We calculated the change in volume per atom, substitution energy, distance to the site's neighbours and density of states near the Fermi level of 8 point defects in crystals that contain tin with PBEsol in the unnamed plane-wave code. The table reports the results.

```
crystal   crystal structure                                                                 defect  change in volume (%)  substitution energy (eV)  mean distance to neighbours (Å)  DOS within 0.4 eV of the Fermi level (states/eV per atom)
Fe3Sn              P6_3/mmc                                             Bi-doped, cell of 24 atoms                  2.12                       1.4                           2.7537                                                       0.76
CuAu2Sn3              P-3m1                                             Pb-doped, cell of 36 atoms                  0.55                       0.4                           2.8556                                                       0.33
MgSnAs2                 R3m                                             Ge-doped, cell of 28 atoms                  0.46                       1.7                           2.5868                                                       0.23
AgPd2Sn              P4/mmm                                             Pt-doped, cell of 32 atoms                  0.11                       0.1                           2.8194                                                       0.48
Cu3AuSn4              P-3m1                                             Mn-doped, cell of 32 atoms                  0.03                       0.6                           2.6634                                                       0.36
AuPdSn8                C222                                             In-doped, cell of 30 atoms                 −0.15                       0.0                           2.9367                                                       0.40
Mn3Sn              P6_3/mmc                                             Sb-doped, cell of 24 atoms                 −0.21                      −0.2                           2.6935                                                       1.03
AuSn                   Cmcm  Al-doped, −1.5% biaxial strain in the (11-20) plane, cell of 32 atoms                 −1.05                      −0.1                           2.6818                                                       0.36
```

- The change in volume per atom broadly follows the substitution energy.
- Ge-doped MgSnAs2 and Bi-doped Fe3Sn form an exception. The substitution energy of Ge-doped MgSnAs2 (1.7 eV) is higher than that of Bi-doped Fe3Sn (1.4 eV). Even so, the change in volume per atom of Ge-doped MgSnAs2 (0.46 %) is smaller than that of Bi-doped Fe3Sn (2.12 %).
- For the 4 crystals that contain gold, the mean change in volume per atom is −0.15 %. It is 0.62 % for all other crystals.
- Among these crystals, Bi-doped Fe3Sn reaches the largest change in volume per atom. The crystal with the smallest change in volume per atom is Al-doped AuSn.

Only neutral defects are treated. The pure elements serve as the source and sink for the atoms exchanged.